# Films with (11-20) faces: density of states near the Fermi level, surface energy and work function

Here we look at 6 films with (11-20) faces. For each of them the table gives the density of states near the Fermi level, surface energy and work function, calculated with PBE in GPAW 26.7.0.

```
crystal          crystal structure    film  DOS within 0.2 eV of the Fermi level (states/eV per atom)  surface energy (J/m²)  work function (eV)
TaWMo(11-20)                  P3m1   4.5 Å                                                        1.2                   2.85                4.51
ZrHfCN(11-20)                 P3m1   9.6 Å                                                        0.4                   2.75                3.49
Be(11-20)                      hcp  13.6 Å                                                        0.1                   2.09                3.89
RuMoN2(11-20)             P6_3/mmc   7.2 Å                                                        0.6                   1.64                4.58
ZnCo3Si5(11-20)               P3m1   7.6 Å                                                        0.6                   1.54                4.62
PdTeSe(11-20)                 P3m1   7.8 Å                                                        0.5                   0.60                4.68
```

If we compare the surface energy with the work function, we see a general tendency for a higher surface energy to come with a smaller work function. We should not read too much into this tendency. For TaWMo(11-20) the surface energy is 2.85 J/m² and for ZrHfCN(11-20) it is 2.75 J/m², so TaWMo(11-20) has the higher surface energy. Its work function, however, is larger, at 4.51 eV against 3.49 eV. The work function of PdTeSe(11-20), 4.68 eV, is the largest in the table, while that of ZrHfCN(11-20), 3.49 eV, is the smallest.